The mean nearest-neighbour distance, surface energy and work function of 15 films with (0001) faces were calculated with PBEsol in the unnamed plane-wave code, and the results are collected in the following table.

| crystal | crystal structure | film | mean nearest-neighbour distance (Å) | surface energy (J/m²) | work function (eV) |
|---|---|---|---|---|---|
| TiNiO3(0001) | R-3 | 4.5 Å | 1.8118 | 1.95 | 2.20 |
| V2O3(0001) | R-3c | 4.7 Å | 1.8128 | 1.89 | 3.25 |
| Fe2O3(0001) | R-3c | 6.6 Å | 1.8318 | 1.45 | 4.05 |
| Ti2O3(0001) | R-3c | 4.6 Å | 1.8647 | 1.30 | 3.33 |
| Al4CoIr2(0001) | R-3m | 6.6 Å | 2.4709 | 1.67 | 4.40 |
| HfNi3(0001) | R-3m | 6.3 Å | 2.5505 | 2.44 | 4.70 |
| Ga3Pt2(0001) | P-3m1 | 10.5 Å | 2.5565 | 1.23 | 4.38 |
| MoSiSn(0001) | P3_212 | 9.3 Å | 2.5573 | 1.44 | 4.36 |
| Pd2Rh(0001) | CdI2 type | 13.5 Å | 2.6902 | 1.70 | 5.23 |
| Mg2PtSn(0001) | P6_3/mmc | 16.9 Å | 2.7074 | 0.98 | 2.67 |
| LiAg3(0001) | P6_3/mmc | 11.7 Å | 2.7910 | 0.93 | 4.19 |
| BaMo3Te3(0001) | P6_3/m | 11.4 Å | 2.7915 | 0.86 | 3.35 |
| Ag(0001) | P6_3/mmc | 4.7 Å | 2.8378 | 1.01 | 4.69 |
| MoPb2(0001) | P6_222 | 15.1 Å | 2.8613 | 0.74 | 4.13 |
| Mg3Sn(0001) | P6_3/mmc | 5.2 Å | 3.1250 | 0.61 | 3.85 |

HfNi3(0001) and Mg3Sn(0001) mark the two ends of the surface energy range, at 2.44 J/m² and 0.61 J/m² respectively. Surface energy and mean nearest-neighbour distance are negatively correlated in this set: crystals whose surface energy is higher mostly have a smaller mean nearest-neighbour distance. This does not apply to every pair. Pd2Rh(0001) has a higher surface energy than Ti2O3(0001) (1.70 J/m² and 1.30 J/m²) and nevertheless a larger mean nearest-neighbour distance (2.6902 Å and 1.8647 Å).